**Table of electron mean free path at 300 K, density of states near the Fermi level and mean nearest-neighbour distance for crystals that contain carbon**

This table contains calculated values of electron mean free path at 300 K, density of states near the Fermi level and mean nearest-neighbour distance for 9 crystals that contain carbon. The calculations used r2SCAN and were carried out in the unnamed code. The mean atomic mass follows from the chemical formula and is therefore not an output of the calculations.

```
crystal	mean atomic mass (u)	electron mean free path at 300 K (nm)	DOS within 0.2 eV of the Fermi level (states/eV per atom)	mean nearest-neighbour distance (Å)
Ti4C3N (Pm-3m)	30	10.0	0.2	2.15
Ti3CN2 (P-3m1)	31	4.7	0.4	2.12
Nb2VCN2 (Amm2)	46	4.8	0.5	2.16
ZrTi2C (Cmmm)	50	4.2	0.8	2.16
Zr4C3N (Pm-3m)	52	10.6	0.2	2.34
Zr3CN2 (P-3m1)	52	6.0	0.3	2.30
TaNb2CN2 (Amm2)	68	5.6	0.4	2.23
Hf4C3N (Pm-3m)	96	12.6	0.2	2.31
Hf3CN2 (P-3m1)	96	6.5	0.3	2.26
```

Crystals with a higher density of states near the Fermi level mostly have a shorter electron mean free path at 300 K. Compare Nb2VCN2 (density of states near the Fermi level 0.5 states/eV per atom, electron mean free path at 300 K 4.8 nm) with Ti3CN2 (density of states near the Fermi level 0.4 states/eV per atom, electron mean free path at 300 K 4.7 nm). Here the crystal with the higher density of states near the Fermi level has the longer electron mean free path at 300 K. For Ti4C3N 10.0 nm, Zr4C3N 10.6 nm, Hf4C3N 12.6 nm, which differ only in one element taken from successive periods of the same group, each step down the group raises the electron mean free path at 300 K. Electron mean free path at 300 K ranges from 4.2 nm for ZrTi2C to 12.6 nm for Hf4C3N.